For 9 crystals that contain antimony, the table gives the formation energy, volume per atom and density as calculated with MS-PBEl in VASP.

```
crystal,formation energy (eV/atom),volume per atom (Å³),density (g/cm³)
FeNiSb (P-62m),0.06,15.05,8.690
V6SnSb (Pm-3),-0.23,14.99,7.563
GaB2Sb3 (Imm2),0.28,21.46,5.889
InSb (wurtzite),-0.11,35.55,5.525
In4Sb3As (Amm2),-0.13,33.91,5.505
Ga4Sb3As (Amm2),-0.16,27.77,5.376
Ga4Sb3P (P-43m),-0.16,26.63,5.262
Ga4SbP3 (P-43m),-0.28,22.62,4.529
Al4Sb3As (Amm2),-0.26,28.31,4.019
```

The formation energy and the density tend to increase together across the table. A counterexample is In4Sb3As, whose formation energy of −0.13 eV/atom is higher than the −0.23 eV/atom of V6SnSb, while its density, 5.505 g/cm³, is lower than the 7.563 g/cm³ found for V6SnSb. The series Al4Sb3As 4.019 g/cm³, Ga4Sb3As 5.376 g/cm³, In4Sb3As 5.505 g/cm³ changes one element down a group, and the density increases at each step.